Using VASP 6.6.1 and r2SCAN, we calculated the work function and mean nearest-neighbour distance of 12 films that contain germanium, and the table that follows lists them for each crystal.

| crystal | crystal structure | film | work function (eV) | mean nearest-neighbour distance (Å) |
|---|---|---|---|---|
| CaSiGe(11-20) | R3m | 5.8 Å | 3.63 | 2.6125 |
| TiNiGe2(100) | Pmn2_1 | 3.9 Å | 4.56 | 2.4393 |
| WGe2(100) | I4/mmm | 5.0 Å | 4.82 | 2.5420 |
| GeC(001) | rock salt | 19.5 Å | 4.61 | 2.1414 |
| LaScGe(100) | I4/mmm | 6.5 Å | 3.20 | 2.9612 |
| CoGe(001) | P2_13 | 4.6 Å | 4.58 | 2.3229 |
| NiGe(100) | Pnma | 10.6 Å | 4.72 | 2.3391 |
| GeC5(11-20) | P3m1 | 6.9 Å | 5.16 | 1.5551 |
| NiRuSiGe(001) | P2_1 | 4.6 Å | 4.50 | 2.3511 |
| NbWSi2Ge2(100) | C2/m | 12.2 Å | 4.32 | 2.6010 |
| Si2GeC5(010) | Cm | 4.5 Å | 5.26 | 1.6442 |
| TiNiGe(010) | Pnma | 7.4 Å | 4.46 | 2.3794 |

Crystals with a larger work function tend to have a smaller mean nearest-neighbour distance. Contrary to this tendency, WGe2(100) has a larger work function than CoGe(001) (4.82 eV against 4.58 eV), while its mean nearest-neighbour distance is larger (2.5420 Å against 2.3229 Å). As for the mean nearest-neighbour distance, the two ends of the range are marked by LaScGe(100) with 2.9612 Å and by GeC5(11-20) with 1.5551 Å.